Computed formation energy and mean nearest-neighbour distance for a set of crystals that contain tin

Calculations with r2SCAN in the unnamed code give the formation energy and mean nearest-neighbour distance of the 14 crystals that contain tin listed below. The mean atomic mass is not a calculated result. It follows directly from the formula.

<table>
<tr><th>crystal</th><th>structure</th><th>formation energy (eV/atom)</th><th>mean atomic mass (u)</th><th>mean nearest-neighbour distance (Å)</th></tr>
<tr><td>Cs2Sn2Br5Cl</td><td>Pmc2_1</td><td>-1.4937</td><td>93.8</td><td>3.0077</td></tr>
<tr><td>CuAg2Sn</td><td>I-4m2</td><td>0.1107</td><td>99.5</td><td>2.8748</td></tr>
<tr><td>Sn5PbS6</td><td>C2/m</td><td>-0.4572</td><td>82.8</td><td>2.8620</td></tr>
<tr><td>Ag3Au3Sn2</td><td>R-3m</td><td>0.0301</td><td>144.0</td><td>2.8620</td></tr>
<tr><td>La4Sn3PbO4</td><td>I4mm</td><td>-2.3620</td><td>98.6</td><td>2.6337</td></tr>
<tr><td>Ge4SnTe2S3</td><td>I4mm</td><td>-0.0654</td><td>76.1</td><td>2.6218</td></tr>
<tr><td>Ni3Cu3Sn2</td><td>Pmm2</td><td>-0.0420</td><td>75.5</td><td>2.5715</td></tr>
<tr><td>ZnSnS2</td><td>P-4m2</td><td>-0.4650</td><td>62.1</td><td>2.4697</td></tr>
<tr><td>Ba2TiSnO6</td><td>P4/mmm</td><td>-2.9394</td><td>53.7</td><td>2.1699</td></tr>
<tr><td>GeSnCO</td><td>P3m1</td><td>0.1517</td><td>54.8</td><td>2.1001</td></tr>
<tr><td>MoSnO4</td><td>Cmmm</td><td>-1.8925</td><td>46.4</td><td>2.0336</td></tr>
<tr><td>LiTiSnBiO6</td><td>R3</td><td>-2.1601</td><td>47.8</td><td>2.0191</td></tr>
<tr><td>HfSiSn2O8</td><td>Pm</td><td>-2.4855</td><td>47.7</td><td>1.9388</td></tr>
<tr><td>Sn2CO6</td><td>C222</td><td>-1.1514</td><td>38.4</td><td>1.6223</td></tr>
</table>

The largest mean nearest-neighbour distance belongs to Cs2Sn2Br5Cl (3.0077 Å), the smallest mean nearest-neighbour distance to Sn2CO6 (1.6223 Å). There is a tendency for the mean atomic mass to be higher in crystals whose mean nearest-neighbour distance is larger. Compare Cs2Sn2Br5Cl with Ag3Au3Sn2: a larger mean nearest-neighbour distance for Cs2Sn2Br5Cl (3.0077 Å against 2.8620 Å) comes with a lower mean atomic mass (93.8 u against 144.0 u). CuAg2Sn and Ag3Au3Sn2 have nearly the same mean nearest-neighbour distance, 2.8748 Å and 2.8620 Å, but clearly different mean atomic masses: 99.5 u and 144.0 u. Whether every crystal here can actually be made is not answered by these calculations. Some are known only on paper.